The surface energy, ionisation energy, band gap and electron affinity of films that contain nitrogen

The table below lists the calculated surface energy, ionisation energy, band gap and electron affinity of 11 films that contain nitrogen, obtained with r2SCAN+D3(BJ)-ATM in the unnamed code.

| crystal | crystal structure | film | surface energy (J/m²) | ionisation energy (eV) | band gap (eV) | electron affinity (eV) |
|---|---|---|---|---|---|---|
| TaNO(010) | P2_1/c | 7.6 Å | 3.607 | 3.21 | 0.95 | 2.262 |
| Al2GaInN4(100) | I-4 | 4.6 Å | 2.648 | 4.58 | 1.15 | 3.432 |
| Sc3AlN4(11-20) | R-3m | 7.7 Å | 3.165 | 3.43 | 0.55 | 2.883 |
| ZnAlNO(100) | Pca2_1 | 11.0 Å | 1.894 | 5.67 | 2.18 | 3.488 |
| HC2N3(110) | Cmc2_1 | 7.7 Å | 0.444 | 6.82 | 3.38 | 3.445 |
| Sc3InN4(110) | P4/mmm | 6.8 Å | 1.427 | 4.02 | 1.60 | 2.422 |
| NbN(110) | I4_1md | 17.5 Å | 3.233 | 2.85 | 0.39 | 2.463 |
| InN(10-10) | wurtzite | 15.3 Å | 1.591 | 5.22 | 0.28 | 4.939 |
| Hf2CN4(10-11) | P-3m1 | 5.7 Å | 1.088 | 5.81 | 3.19 | 2.628 |
| SiGeN2O(001) | P2_1 | 14.4 Å | 1.805 | 6.70 | 3.26 | 3.443 |
| ScAlN2(110) | P4/mmm | 6.4 Å | 1.368 | 3.67 | 1.73 | 1.944 |

Broadly, crystals with a larger band gap also tend to have a higher ionisation energy. Not every crystal follows this pattern. Compare TaNO(010) and InN(10-10), whose band gap values are 0.95 eV and 0.28 eV, respectively. Although the band gap of TaNO(010) is larger, its ionisation energy (3.21 eV) is lower than that of InN(10-10) (5.22 eV). A similar case is ScAlN2(110) compared with Al2GaInN4(100). Although the band gap of ScAlN2(110) is larger (1.73 eV versus 1.15 eV), its ionisation energy is lower, at 3.67 eV compared with 4.58 eV. The band gap spans from 0.28 eV for InN(10-10) up to 3.38 eV for HC2N3(110).